For 16 crystals of three elements we have calculated the birefringence, minimum optical phonon frequency and mean nearest-neighbour distance with PBE+D3(BJ), using VASP 6.6.1, and the results are collected in the following table.

```
crystal,"birefringence, extraordinary less ordinary index",min. optical phonon at Γ (cm⁻¹),mean nearest-neighbour distance (Å)
MgB2H8 (P-3m1),-0.0426,-325,1.2728
LiH2N (I-4),0.0161,126,1.2839
LiH2N (P-42_1m),-0.0402,243,1.2906
LiPO3 (R3m),-0.1182,-68,1.5607
ZrMo2O8 (P-3m1),-0.1828,34,1.7916
ScAlO3 (P3m1),-0.1744,133,1.8809
AlBiO3 (R3c),-0.0539,84,1.9813
AlBiO3 (cubic perovskite),0.0000,-159,2.0389
MgSnO2 (I4mm),-0.0121,206,2.0644
YScO3 (P3m1),-0.0691,155,2.1625
Be2AsI (P3m1),-0.0799,52,2.2506
HfNCl (R-3m),-0.3641,107,2.3150
HfCdBr6 (R3),-0.1725,37,2.6418
SrHCl (P4/nmm),-0.0016,100,2.6675
SrHI (P4/nmm),0.0179,67,2.7938
RbKCl2 (P4/mmm),-0.0033,47,3.2201
```

In the table, SrHI has the highest birefringence and HfNCl the lowest, with values of 0.0179 and -0.3641 respectively. Comparing the mean nearest-neighbour distance with the birefringence, we find no clear pattern connecting the two for these crystals. When we look at the phonon frequencies listed in the table, any negative value stands for an imaginary frequency, which means the crystal is not stable in the structure given here.